The following maximum zone-centre phonon frequency without LO shift and minimum optical phonon frequency of 9 crystals of space group P3m1 come from calculations I ran in UPET 0.3.1 with PET-OMat-S.

```
crystal,"max. phonon at Γ, no LO shift (cm⁻¹)",min. optical phonon at Γ (cm⁻¹)
Al6CoNiCu2,363.7,95.5
TiTa2Co8Mo,367.9,38.0
TiAl3Co,392.8,153.7
YAlP2,393.6,46.6
AlIn2AsN2,554.0,31.9
ZrTaC,603.3,24.9
AlGaBP3,701.1,82.6
Al2InN3,766.5,113.2
AlInB2N4,1231.1,46.4
```

I see no clear relation between minimum optical phonon frequency and maximum zone-centre phonon frequency without LO shift in this table. Averaged over the 3 crystals that contain cobalt, the minimum optical phonon frequency is 95.7 cm⁻¹. For the rest it is 57.6 cm⁻¹. With minimum optical phonon frequency values of 46.6 cm⁻¹ and 46.4 cm⁻¹, YAlP2 and AlInB2N4 are almost equal in this respect, yet their maximum zone-centre phonon frequency without LO shift differs clearly: 393.6 cm⁻¹ against 1231.1 cm⁻¹.